For 11 crystals that contain scandium, band gap, formation energy, volume per atom and density were calculated with PBEsol using the unnamed plane-wave code. The results are given below.

| crystal | structure | band gap (eV) | formation energy (eV/atom) | volume per atom (Å³) | density (g/cm³) |
|---|---|---|---|---|---|
| LaScTa2O8 | Cm | 3.4 | -3.1987 | 13.28 | 7.02 |
| Na3ScAs2 | Cmmm | 0.0 | -0.4192 | 29.18 | 2.50 |
| Y2Sc2In3N7 | Imm2 | 1.2 | -0.9980 | 12.70 | 6.63 |
| Ho3ScN4 | Pm-3m | 0.0 | -1.7684 | 13.21 | 9.36 |
| BaSc2NbO6 | R32 | 0.0 | -2.9178 | 13.03 | 5.30 |
| SrSc2NbO6 | R32 | 0.0 | -2.9556 | 12.51 | 4.86 |
| ScAlInAs3 | Imm2 | 0.9 | -0.4419 | 26.19 | 4.35 |
| Sc2Ga2SbN5 | I-4m2 | 0.3 | -0.6418 | 13.80 | 5.07 |
| ScNbRu2 | Heusler | 0.0 | -0.5163 | 15.56 | 9.07 |
| ScGa2 | cubic Laves | 0.0 | -0.5663 | 16.92 | 6.03 |
| ScB2N3 | Cmc2_1 | 0.7 | -1.1047 | 7.88 | 3.81 |

On the whole, volume per atom follows formation energy. Entries with a higher formation energy mostly show a larger volume per atom. ScB2N3 and LaScTa2O8 deviate from this tendency. ScB2N3 has the higher formation energy of the two (-1.1047 eV/atom against -3.1987 eV/atom), yet its volume per atom is smaller than that of LaScTa2O8 (7.88 Å³ against 13.28 Å³).